# Crystals that contain aluminium: mean nearest-neighbour distance, formation energy and density of states near the Fermi level

Calculated data: mean nearest-neighbour distance, formation energy and density of states near the Fermi level of 7 crystals that contain aluminium. Method: PBEsol. Program: VASP 6.6.1.

| crystal | structure | mean nearest-neighbour distance (Å) | formation energy (eV/atom) | DOS within 0.2 eV of the Fermi level (states/eV per atom) |
|---|---|---|---|---|
| La6AlPb | P4/mmm | 3.4597 | -0.307 | 1.38 |
| ZrAlCu | Imma | 2.6945 | -0.408 | 1.15 |
| Al2CuPt2 | P3m1 | 2.4815 | -0.662 | 0.46 |
| AlNiCuAg | P4mm | 2.5036 | -0.200 | 0.39 |
| Al5Ru | Amm2 | 2.6453 | -0.215 | 0.38 |
| Al2Cu | C2/m | 2.6192 | -0.070 | 0.31 |
| AlNi2Cu | P4/mmm | 2.4773 | -0.418 | 0.25 |

A larger mean nearest-neighbour distance mostly goes with a higher density of states near the Fermi level in this table. Compare Al5Ru with Al2CuPt2. Al5Ru has the larger mean nearest-neighbour distance (2.6453 Å against 2.4815 Å), but its density of states near the Fermi level is lower (0.38 states/eV per atom against 0.46 states/eV per atom). The highest density of states near the Fermi level is that of La6AlPb, at 1.38 states/eV per atom. The lowest density of states near the Fermi level is that of AlNi2Cu, at 0.25 states/eV per atom.